**Gap between filled and empty levels and change in volume per atom in cadmium-doped crystals that contain sulfur**

Below are 13 cadmium-doped crystals that contain sulfur. For each, the table gives gap between filled and empty levels and change in volume per atom, calculated with PBEsol in the unnamed code.

\begin{tabular}{lrrrr}
\hline
crystal & crystal structure & defect & gap between filled and empty levels (eV) & change in volume (\%) \\
\hline
Cu2SiS3 & Cmc2\_1 & Cd-doped, cell of 36 atoms & 0.000 & 2.42 \\
Cu2HgGeS4 & Pmn2\_1 & Cd-doped, cell of 32 atoms & 0.151 & -0.13 \\
Cu2ZnSnS4 & Pmn2\_1 & Cd-doped, cell of 32 atoms & 0.025 & 1.68 \\
CuBS2 & I-42d & Cd-doped, cell of 40 atoms & 0.000 & 1.78 \\
MgHgS2 & Cm & Cd-doped, cell of 32 atoms & 0.955 & 0.63 \\
Sc2S3 & Fddd & Cd-doped, cell of 40 atoms & 0.000 & 0.26 \\
ZnCu2GeS4 & I-42m & Cd-doped, cell of 40 atoms & 0.400 & 1.28 \\
AlAgHg2S4 & I-42m & Cd-doped, cell of 40 atoms & 0.000 & 1.31 \\
Zn2SeS & P3m1 & Cd-doped, cell of 36 atoms & 1.441 & 1.39 \\
ZnCu2SiS4 & Pmn2\_1 & Cd-doped, cell of 32 atoms & 1.280 & 1.60 \\
AlAgS2 & P3m1 & Cd-doped, cell of 36 atoms & 0.000 & 1.83 \\
ZnAg2SiS4 & Pc & Cd-doped, cell of 32 atoms & 1.564 & 1.64 \\
Ga2S3 & Cc & Cd-doped, cell of 30 atoms & 0.000 & 1.24 \\
\hline
\end{tabular}

In this table, gap between filled and empty levels and change in volume per atom show no clear relation. Split the table in two. The 5 crystals that contain zinc average 0.942 eV in gap between filled and empty levels, the others 0.138 eV.